**Films that contain nickel: calculated density of states near the Fermi level and work function**

The table below lists the density of states near the Fermi level and work function of 15 films that contain nickel, as calculated with PW91 in SIESTA. The crystal structures used here had previously been relaxed with PBEsol.

\begin{tabular}{lrrrr}
\hline
crystal & crystal structure & film & DOS within 0.2 eV of the Fermi level (states/eV per atom) & work function (eV) \\
\hline
Mn2CoNi(110) & P4/mmm & 6.1 Å & 1.1 & 4.423 \\
Ni2Cu3(001) & C2/m & 15.9 Å & 0.9 & 4.462 \\
Ni2Ge(11-20) & P6\_3/mmc & 7.9 Å & 0.7 & 4.753 \\
CoNi2Si6(100) & Immm & 5.7 Å & 0.6 & 4.837 \\
NiPtGe2(010) & Pmc2\_1 & 17.9 Å & 0.4 & 4.544 \\
Al5CoNi2Rh2(100) & C2/m & 5.9 Å & 0.3 & 3.982 \\
TiGaNiRu(110) & P4mm & 8.7 Å & 0.5 & 4.307 \\
NiCu2Sn(100) & Pmmn & 6.4 Å & 0.5 & 4.454 \\
CoNiPt2(110) & Pmmm & 8.6 Å & 1.2 & 5.264 \\
VNi2(010) & Immm & 3.5 Å & 2.2 & 4.279 \\
CoNiB2(100) & C2/m & 3.6 Å & 0.6 & 4.652 \\
NiAs2(111) & fluorite & 16.7 Å & 0.4 & 4.798 \\
NiPtSiGe(100) & Pmn2\_1 & 7.0 Å & 0.5 & 4.673 \\
FeNi3(100) & Pmmn & 8.0 Å & 1.0 & 4.934 \\
Fe2Ni2AsP(11-20) & R-3m & 7.4 Å & 0.6 & 4.313 \\
\hline
\end{tabular}

Within this set of crystals, the work function shows no evident dependence on the density of states near the Fermi level. Averaged over the 3 crystals that contain platinum, the work function is 4.827 eV. For the others, the average is 4.516 eV. The largest work function in the table belongs to CoNiPt2(110) (5.264 eV). The smallest belongs to Al5CoNi2Rh2(100) (3.982 eV).